# Table of ionisation energy and band gap for films with (11-20) faces that contain sulfur

LDA calculations in Quantum ESPRESSO supply the ionisation energy and band gap for the 11 films with (11-20) faces that contain sulfur of this table.

```json
[
  {"crystal": "Cd5Te4S(11-20)", "crystal structure": "R3m", "film": "8.9 Å", "ionisation energy (eV)": 5.52, "band gap (eV)": 1.3},
  {"crystal": "CdHgSeS(11-20)", "crystal structure": "P3m1", "film": "6.3 Å", "ionisation energy (eV)": 5.93, "band gap (eV)": 1.4},
  {"crystal": "Zn5Se2S3(11-20)", "crystal structure": "R3m", "film": "3.8 Å", "ionisation energy (eV)": 6.12, "band gap (eV)": 2.7},
  {"crystal": "Zr2HfS6(11-20)", "crystal structure": "P-3m1", "film": "9.3 Å", "ionisation energy (eV)": 5.43, "band gap (eV)": 0.4},
  {"crystal": "Mg4Se3S(11-20)", "crystal structure": "R3m", "film": "6.2 Å", "ionisation energy (eV)": 6.15, "band gap (eV)": 2.6},
  {"crystal": "MgZn4S5(11-20)", "crystal structure": "R3m", "film": "7.6 Å", "ionisation energy (eV)": 6.23, "band gap (eV)": 2.5},
  {"crystal": "MgSnSeS(11-20)", "crystal structure": "R3m", "film": "5.9 Å", "ionisation energy (eV)": 5.10, "band gap (eV)": 1.6},
  {"crystal": "NaAlSeS(11-20)", "crystal structure": "R3m", "film": "5.4 Å", "ionisation energy (eV)": 4.76, "band gap (eV)": 1.6},
  {"crystal": "ZnS(11-20)", "crystal structure": "R3m", "film": "3.7 Å", "ionisation energy (eV)": 6.37, "band gap (eV)": 3.0},
  {"crystal": "VTl2CS(11-20)", "crystal structure": "P-6m2", "film": "3.4 Å", "ionisation energy (eV)": 3.79, "band gap (eV)": 0.2},
  {"crystal": "MgZn3CdS5(11-20)", "crystal structure": "R3m", "film": "5.8 Å", "ionisation energy (eV)": 6.26, "band gap (eV)": 2.4}
]
```

ZnS(11-20) has the highest ionisation energy in the table (6.37 eV). The lowest belongs to VTl2CS(11-20) (3.79 eV). As a rule, the ionisation energy is higher where the band gap is larger, with some exceptions. Zn5Se2S3(11-20) runs against this: its band gap is larger than that of MgZn3CdS5(11-20) (2.7 eV against 2.4 eV), yet its ionisation energy is lower (6.12 eV against 6.26 eV). A mean ionisation energy of 6.25 eV holds for the 4 crystals that contain zinc, and one of 5.24 eV for the others.